**Table of volume per atom, minimum optical phonon frequency and band gap for crystals of space group Cmmm that contain oxygen**

The table lists the volume per atom, minimum optical phonon frequency and band gap of 9 crystals of space group Cmmm that contain oxygen, calculated with PBEsol in VASP 6.6.1.

| crystal | volume per atom (Å³) | min. optical phonon at Γ (cm⁻¹) | band gap (eV) |
|---|---|---|---|
| SrZr2PbO6 | 13.88 | -86.2 | 2.96 |
| NaLiTa2O6 | 11.62 | -196.2 | 2.29 |
| Ta2O5 | 13.82 | 10.1 | 2.12 |
| MgZnO2 | 12.39 | 62.9 | 1.94 |
| HfGe3O8 | 10.18 | 81.6 | 1.87 |
| TiSn3O8 | 11.76 | 116.2 | 1.79 |
| ScPO4 | 9.55 | 125.6 | 1.17 |
| MoSiO4 | 9.30 | 133.7 | 0.00 |
| TaNbO4 | 11.68 | 102.9 | 0.00 |

Crystals with a larger band gap mostly have a lower minimum optical phonon frequency. One exception: ScPO4 has a larger band gap than TaNbO4 (1.17 eV against 0.00 eV), while its minimum optical phonon frequency is higher (125.6 cm⁻¹ against 102.9 cm⁻¹). Where the table shows a negative phonon frequency, the mode is imaginary and the structure is not stable in this form.